The following table holds the formation energy, band gap, lattice parameter a and density of 9 crystals of space group Cc. All values come from calculations with r2SCAN in the unnamed code.

| crystal | formation energy (eV/atom) | band gap (eV) | a (Å) | density (g/cm³) |
|---|---|---|---|---|
| ZrSi3Ge2N8 | -0.8985 | 3.46 | 8.055 | 4.2 |
| Si3Ge3N8 | -0.7079 | 3.88 | 7.998 | 4.3 |
| Si3Ge2SnN8 | -0.6183 | 3.30 | 8.103 | 4.5 |
| HfSi3Ge2N8 | -0.9194 | 3.54 | 8.050 | 5.1 |
| ThPbI2Br4 | -1.6154 | 3.26 | 7.430 | 5.2 |
| ZnSnSbP | -0.1643 | 0.53 | 8.465 | 5.2 |
| ThPbI5Br | -1.4023 | 2.83 | 7.659 | 5.3 |
| Ni3PdGe4 | -0.2760 | 0.00 | 6.984 | 8.5 |
| NiPd3Ge4 | -0.3571 | 0.00 | 7.092 | 9.0 |

The largest value of the density belongs to NiPd3Ge4 (9.0 g/cm³) and the smallest to ZrSi3Ge2N8 (4.2 g/cm³). The table shows a tendency for the band gap to decrease as the density increases. A case that does not fit is the comparison of Si3Ge3N8 (density 4.3 g/cm³, band gap 3.88 eV) with ZrSi3Ge2N8 (density 4.2 g/cm³, band gap 3.46 eV), where the higher density is accompanied by a larger band gap.